This data set lists the minimum direct gap and effective electron mass of 11 crystals of four elements, all calculated with LAK in VASP 6.6.1.

\begin{tabular}{lrrr}
\hline
crystal & structure & minimum direct gap (eV) & electron mass (mₑ) \\
\hline
CuSiAsS & R3m & 0.672 & 0.278 \\
InB2PN2 & P3m1 & 0.757 & 0.228 \\
Cd4SiSnO8 & P2/m & 1.334 & 0.201 \\
YSc2InN4 & P2/m & 1.437 & 0.362 \\
Cs4GePb3Br12 & Im-3m & 2.021 & 0.239 \\
AlAgSeS & I2\_12\_12\_1 & 2.477 & 0.231 \\
TaPb2BiO6 & R-3 & 2.500 & 0.624 \\
HfTiSn2O8 & C2/m & 2.695 & 0.721 \\
Ba2ZrTiO6 & Fm-3m & 2.861 & 0.720 \\
SrHf2PbO6 & P-6m2 & 3.247 & 0.521 \\
BaZr2PbO6 & P4/mmm & 3.893 & 0.886 \\
\hline
\end{tabular}

There is a tendency, with some exceptions, for the effective electron mass to be larger in crystals where the minimum direct gap is larger. Compare Cd4SiSnO8 with CuSiAsS. Although Cd4SiSnO8 has the larger minimum direct gap (1.334 eV, against 0.672 eV for CuSiAsS), its effective electron mass of 0.201 mₑ is smaller than the 0.278 mₑ of CuSiAsS. AlAgSeS and YSc2InN4 also go against the tendency. Of the two, AlAgSeS has the larger minimum direct gap (2.477 eV versus 1.437 eV), and still its effective electron mass is smaller, with 0.231 mₑ for AlAgSeS against 0.362 mₑ for YSc2InN4. The minimum direct gap ranges from 0.672 eV for CuSiAsS to 3.893 eV for BaZr2PbO6.